This table gives calculated values of ionisation energy and minimum direct gap for 8 films that contain silicon. The calculations were done with HSE06@PBE in GPAW 26.7.0. These calculations start from crystal structures that had been relaxed with another method, namely PBEsol.

```
crystal             crystal structure                     film  ionisation energy (eV)  minimum direct gap (eV)
Si4AsN3O2(110)                      –   9 Å, As at the surface                   5.945                    2.186
Zr5Si5Se4O16(001)                   –  13 Å, Se at the surface                   5.020                    1.816
GeSiC2(11-20)                     R3m          4.7 Å, H-capped                   5.597                    3.887
SiSn(11-20)                      P3m1          8.5 Å, H-capped                   4.936                    1.774
SiO2(001)                    P4_12_12                   21.1 Å                   9.474                    5.777
Mg2Si3GeN6(110)                     –  10 Å, Ge at the surface                   6.043                    3.606
Zr3Si3Br2N6F4(010)                  –   7 Å, Br at the surface                   6.628                    4.291
ZnSiN2(11-20)                    P3m1                    9.1 Å                   6.148                    2.542
```

As a rule, crystals with a larger minimum direct gap also have a higher ionisation energy, though there are exceptions. Compared with ZnSiN2(11-20), GeSiC2(11-20) has the larger minimum direct gap (3.887 eV against 2.542 eV), yet its ionisation energy of 5.597 eV is lower than the 6.148 eV of ZnSiN2(11-20). The largest minimum direct gap in this table is that of SiO2(001), 5.777 eV, while the smallest is that of SiSn(11-20), 1.774 eV.